Calculated transverse speed of sound and elastic constant C33 of crystals of space group R-3

The table gives the transverse speed of sound and elastic constant C33 of 7 crystals of space group R-3, all of which I computed at the r2SCAN+rVV10 level using the unnamed code.

```json
[
  {"crystal": "In2O3", "transverse speed of sound (km/s)": 3.08, "C33 (GPa)": 176.7},
  {"crystal": "La2MnCdO6", "transverse speed of sound (km/s)": 2.47, "C33 (GPa)": 242.5},
  {"crystal": "ScInO3", "transverse speed of sound (km/s)": 3.70, "C33 (GPa)": 248.6},
  {"crystal": "MgCoO3", "transverse speed of sound (km/s)": 4.51, "C33 (GPa)": 292.2},
  {"crystal": "MgGeO3", "transverse speed of sound (km/s)": 4.69, "C33 (GPa)": 318.1},
  {"crystal": "MnNiO3", "transverse speed of sound (km/s)": 4.43, "C33 (GPa)": 324.7},
  {"crystal": "Al2O3", "transverse speed of sound (km/s)": 6.12, "C33 (GPa)": 371.7}
]
```

A higher elastic constant C33 mostly goes along with a higher transverse speed of sound in this set. An exception is found for La2MnCdO6 and In2O3: the elastic constant C33 of La2MnCdO6 is higher (242.5 GPa against 176.7 GPa), yet its transverse speed of sound is lower (2.47 km/s against 3.08 km/s). I find the highest transverse speed of sound for Al2O3 and the lowest for La2MnCdO6, at 6.12 km/s and 2.47 km/s respectively.